### Maximum atomic spin moment, distance to the site's neighbours and maximum gap near the Fermi level for a set of silver-doped crystals

The following table summarises the maximum atomic spin moment, distance to the site's neighbours and maximum gap near the Fermi level of 10 silver-doped crystals, each calculated with PBEsol as implemented in the unnamed plane-wave code.

| crystal | crystal structure | defect | max. spin moment of an atom (μB) | mean distance to neighbours (Å) | max. gap near the Fermi level (eV) |
|---|---|---|---|---|---|
| SnSiO4 | I-4 | Ag-doped, cell of 30 atoms | 0.2 | 1.9453 | 1.8 |
| HfPbO3 | R3c | Ag-doped, cell of 30 atoms | 0.2 | 2.6230 | 2.8 |
| MgSe | zinc blende | Ag-doped, cell of 54 atoms | 0.2 | 2.5974 | 2.0 |
| ZnGeN2 | Pna2_1 | Ag-doped, cell of 32 atoms | 0.2 | 2.2004 | 1.3 |
| SiGeO4 | Cmmm | Ag-doped, −1.5% biaxial strain in the (001) plane, cell of 48 atoms | 0.3 | 1.9887 | 2.2 |
| ZrO2 | Pca2_1 | Ag-doped, cell of 24 atoms | 0.3 | 2.2322 | 2.7 |
| GaN | zinc blende | Ag-doped, cell of 32 atoms | 0.4 | 2.1586 | 1.0 |
| TiZnO3 | R-3 | Ag-doped, cell of 40 atoms | 0.4 | 2.2226 | 2.1 |
| CrF2 | P2_1/c | Ag-doped, −1.2% biaxial strain in the (100) plane, cell of 36 atoms | 3.0 | 2.3580 | 0.3 |
| MnGa2Se4 | I-4 | Ag-doped, cell of 35 atoms | 4.1 | 2.5828 | 0.6 |

No clear trend links the maximum gap near the Fermi level to the distance to the site's neighbours in this table. Ag-doped MgSe and Ag-doped MnGa2Se4 have nearly the same distance to the site's neighbours (2.5974 Å and 2.5828 Å), but their maximum gap near the Fermi level differs clearly: 2.0 eV for Ag-doped MgSe and 0.6 eV for Ag-doped MnGa2Se4.